For 9 crystals that contain germanium, the densities come from calculations with PBEsol in VASP. The table collects them. The mean atomic mass comes from the formula, not from the calculations.

```
crystal            density (g/cm³)  mean atomic mass (u)
Ag4SiGePb2S8 (C2)            5.391                    75
Pd2SiGe (C222)               8.619                    78
Ge3Pb2C3 (P3m1)              8.198                    84
Ge2SnPb (Pm)                 6.574                   118
ZrSiGeSnO8 (I-4)             5.992                    37
Fe6GeAs (R-3m)               8.993                    60
Si5GeC4 (R3m)                3.624                    26
TaWSi2Ge2 (C2)              10.644                    94
Si2GeO6 (C222)               2.830                    25
```

The highest density belongs to TaWSi2Ge2, at 10.644 g/cm³. The lowest belongs to Si2GeO6, at 2.830 g/cm³. In general, a higher mean atomic mass goes with a higher density. Ge2SnPb and Fe6GeAs break the tendency. With 118 u, Ge2SnPb has a higher mean atomic mass than Fe6GeAs, which has 60 u. Yet the density of Ge2SnPb, 6.574 g/cm³, is lower than that of Fe6GeAs, 8.993 g/cm³. Why is Ge2SnPb less dense than Fe6GeAs? Its atoms are heavier, but they need more space. The volume per atom is 29.75 Å³ for Ge2SnPb and 11.14 Å³ for Fe6GeAs. This explains the result.

These calculations do not show whether all of these crystals can be made. Some exist only on paper.